Computed minimum optical phonon frequency and Debye temperature of crystals of three elements

We run GPAW with PBE on 7 crystals of three elements and report their calculated minimum optical phonon frequency and Debye temperature in the table.

| crystal | min. optical phonon at Γ (cm⁻¹) | elastic Debye temperature (K) |
|---|---|---|
| TaNbP2 (Cm) | 131.17 | 471.4 |
| K5Br2Cl3 (C2/m) | 52.11 | 200.2 |
| Cs3IBr2 (P-6m2) | 26.62 | 95.7 |
| Ag2BrCl (P4/mmm) | 27.64 | 138.8 |
| Li3PSe4 (I-42m) | 50.86 | 205.4 |
| W2Si3Ge (P4mm) | 127.49 | 557.2 |
| Si6GeSn (P-42m) | 81.77 | 462.3 |

Where the minimum optical phonon frequency is higher, the Debye temperature is usually higher too. TaNbP2 and W2Si3Ge run against this tendency: TaNbP2 has the higher minimum optical phonon frequency of the two (131.17 cm⁻¹ against 127.49 cm⁻¹), yet its Debye temperature, 471.4 K, is lower than that of W2Si3Ge, 557.2 K. W2Si3Ge shows the highest Debye temperature in the table (557.2 K), while Cs3IBr2 shows the lowest (95.7 K). The 3 crystals that contain bromine have a mean Debye temperature of 144.9 K, the others one of 424.1 K.